Computed defect formation energy and gap between filled and empty levels for a set of point defects in crystals that contain zinc

The table holds defect formation energy and gap between filled and empty levels for 10 point defects in crystals that contain zinc. The values come from PBE calculations run in Quantum ESPRESSO.

```
crystal     crystal structure                                                                      defect  defect formation energy (eV)  gap between filled and empty levels (eV)
ZnO                  wurtzite                                           Cu interstitial, cell of 37 atoms                           3.3                                      0.00
Mg3ZnO4                 Pm-3m                                            H interstitial, cell of 33 atoms                           3.2                                      0.00
ZnCdTe2                  P3m1                 Zn-on-Te antisite (next to 1 Cd and 3 Zn), cell of 36 atoms                           3.2                                      0.00
ZnS                    P6_3mc  F interstitial, +2.4% biaxial strain in the (0001) plane, cell of 33 atoms                          -0.6                                      0.00
Mg2ZnCdTe4               P3m1                                           Li interstitial, cell of 33 atoms                           0.2                                      0.00
ZnHgS2                   P3m1                           Hg-on-Zn antisite (site 2 of 3), cell of 36 atoms                           1.3                                      0.14
Zn2SeS                    R3m                                           Zn interstitial, cell of 29 atoms                           2.9                                      0.71
ZnBeS2                   P3m1  S-on-Be antisite, −3% biaxial strain in the (0001) plane, cell of 36 atoms                           4.7                                      1.00
MgZnAl4O8               F-43m                         O vacancy (next to 3 Al and 1 Mg), cell of 27 atoms                           6.5                                      2.29
ZnBe3O4                  Amm2                                         Be-on-Zn antisite, cell of 32 atoms                          -2.9                                      4.01
```

Defect formation energy ranges from -2.9 eV for the Be-on-Zn antisite in ZnBe3O4 to 6.5 eV for the O vacancy in MgZnAl4O8. No clear link between defect formation energy and gap between filled and empty levels appears here.

Defect energies: neutral defects, with atoms exchanged with the pure elements.